Crystals of space group P-4m2 that contain tellurium: lattice parameter a, electronic permittivity and band gap

The table below lists the lattice parameter a, electronic permittivity and band gap of 6 crystals of space group P-4m2 that contain tellurium, as calculated with PBE in VASP 6.6.1. It should be kept in mind that the mean atomic mass follows from the formula alone and is not a computed result.

```
crystal  mean atomic mass (u)  a (Å)  electronic relative permittivity  band gap (eV)
K3NaTe2                 65.91  5.684                              3.69           2.03
MgCdTe2                 97.98  4.650                              6.89           1.37
Mg4Te3S                 64.01  4.479                              5.28           2.08
MgZnTe2                 86.22  4.472                              7.07           1.48
KNa3Te2                 60.54  5.362                              4.13           1.98
Be2TeS                  44.42  3.739                              6.52           1.65
```

- A general tendency may be observed here: the higher the electronic permittivity, the smaller, as a rule, the band gap.
- One exception is Mg4Te3S. Its electronic permittivity of 5.28 exceeds the 3.69 of K3NaTe2, while its band gap, at 2.08 eV, is larger than that of K3NaTe2, at 2.03 eV.
- The band gap ranges from 1.37 eV for MgCdTe2 to 2.08 eV for Mg4Te3S.